**Outward shift of the neighbours and maximum gap near the Fermi level for carbon vacancies**

For each of 7 carbon vacancies, the file records the outward shift of the neighbours and maximum gap near the Fermi level as calculated with PBE using GPAW.

| crystal | crystal structure | defect | mean outward shift of neighbours (Å) | max. gap near the Fermi level (eV) |
|---|---|---|---|---|
| SiSnC2 | P3m1 | C vacancy (next to 3 Si and 1 Sn), cell of 31 atoms | 0.28 | 1.1 |
| Al4C3 | R-3m | C vacancy (6-fold site), cell of 48 atoms | 0.04 | 0.5 |
| Si4SnC5 | Imm2 | C vacancy (next to 3 Si), cell of 29 atoms | 0.00 | 0.2 |
| SiC | P6_3mc | C vacancy (site 1 of 3), cell of 47 atoms | 0.04 | 0.8 |
| Ti2Si3C5 | P3m1 | C vacancy (site 2 of 5), cell of 29 atoms | -0.02 | 0.9 |
| MnCO3 | R-3c | C vacancy, cell of 39 atoms | 0.45 | 0.7 |
| SiC7 | P-42m | C vacancy (site 2 of 3), −1% biaxial strain in the (001) plane, cell of 31 atoms | 0.03 | 0.9 |

The values of outward shift of the neighbours span from -0.02 Å (the C vacancy in Ti2Si3C5) up to 0.45 Å (the C vacancy in MnCO3). Across these entries, maximum gap near the Fermi level does not follow outward shift of the neighbours in any obvious way.